We calculated mean nearest-neighbour distance and surface energy for 9 films that contain indium. The runs used PET-OMat-S in UPET. Results are in the table.

\begin{tabular}{lrrrr}
\hline
crystal & crystal structure & film & mean nearest-neighbour distance (Å) & surface energy (J/m²) \\
\hline
Ga2InN3(100) & Cmc2\_1 & 10.0 Å & 1.955 & 1.5 \\
GaInN2(100) & Pmn2\_1 & 8.5 Å & 1.977 & 1.3 \\
InBAsP(11-20) & P3m1 & 5.6 Å & 2.118 & 0.3 \\
Ga4InAs5(100) & Imm2 & 8.3 Å & 2.493 & 0.5 \\
AlIn2SbP2(010) & Imm2 & 8.5 Å & 2.542 & 0.5 \\
In3Ni2(0001) & P-3m1 & 5.3 Å & 2.657 & 0.9 \\
Al2InSb3(100) & I-4m2 & 4.4 Å & 2.681 & 0.4 \\
InPd3(100) & I4/mmm & 6.1 Å & 2.769 & 1.3 \\
InAu3(100) & Pmmn & 9.4 Å & 2.939 & 0.6 \\
\hline
\end{tabular}

The surface energy ranges from 0.3 J/m² for InBAsP(11-20) to 1.5 J/m² for Ga2InN3(100). There is no clear trend between the mean nearest-neighbour distance and the surface energy here. A similar mean nearest-neighbour distance does not mean a similar surface energy. In3Ni2(0001) and Al2InSb3(100) show 2.657 Å and 2.681 Å, but 0.9 J/m² and 0.4 J/m².